### Computed density of states near the Fermi level, density and volume per atom of crystals of space group Cm

For 7 crystals of space group Cm, we calculated the density of states near the Fermi level, density and volume per atom with PBEsol, using Quantum ESPRESSO. The results are given below.

```
crystal	DOS within 0.2 eV of the Fermi level (states/eV per atom)	density (g/cm³)	volume per atom (Å³)
Ta2W2CN3	0.5	13.13	12.4
TiNbMo2N4	0.4	8.14	9.9
Zr3HfTiN5	0.4	8.41	11.3
Ta2Nb3CN4	0.3	10.96	10.7
Zr2HfNb2N5	0.3	9.14	11.2
Si5GeC2	0.3	3.27	15.1
Ta3NbN5	0.2	11.82	11.0
```

Across these crystals, the volume per atom does not follow the density in any clear way. Density equals the mean atomic mass divided by the volume per atom. With mass in u and volume in Å³, multiplying by 1.6605 gives g/cm³. Crystals that contain tantalum, 3 in number, have a mean density of 11.97 g/cm³, whereas the others have one of 7.24 g/cm³. The density spans from 3.27 g/cm³ for Si5GeC2 to 13.13 g/cm³ for Ta2W2CN3.